The table below lists the electron affinity, minimum direct gap and ionisation energy of 6 films with (11-20) faces, calculated with PBE in VASP.

| crystal | crystal structure | film | electron affinity (eV) | minimum direct gap (eV) | ionisation energy (eV) |
|---|---|---|---|---|---|
| AlGaO3(11-20) | R3c | 7.4 Å | 4.9 | 2.145 | 7.0 |
| NaBiS2(11-20) | R-3m | 8.1 Å | 3.0 | 2.060 | 4.8 |
| Si3Sn(11-20) | P3m1 | 8.1 Å, H-capped | 3.3 | 1.887 | 4.8 |
| ZnCdSe2(11-20) | R3m | 6.3 Å | 4.1 | 1.631 | 5.7 |
| Ge(11-20) | P6_3/mmc | 10.0 Å, H-capped | 3.5 | 1.056 | 4.5 |
| AlInP2(11-20) | R3m | 6.1 Å | 4.8 | 0.680 | 5.4 |

Compare the electron affinity and ionisation energy columns: a larger electron affinity tends to go with a higher ionisation energy. Not every pair follows this. For Ge(11-20) and NaBiS2(11-20) the electron affinity is 3.5 eV and 3.0 eV, and the ionisation energy is 4.5 eV and 4.8 eV, so Ge(11-20) has the larger electron affinity but the lower ionisation energy.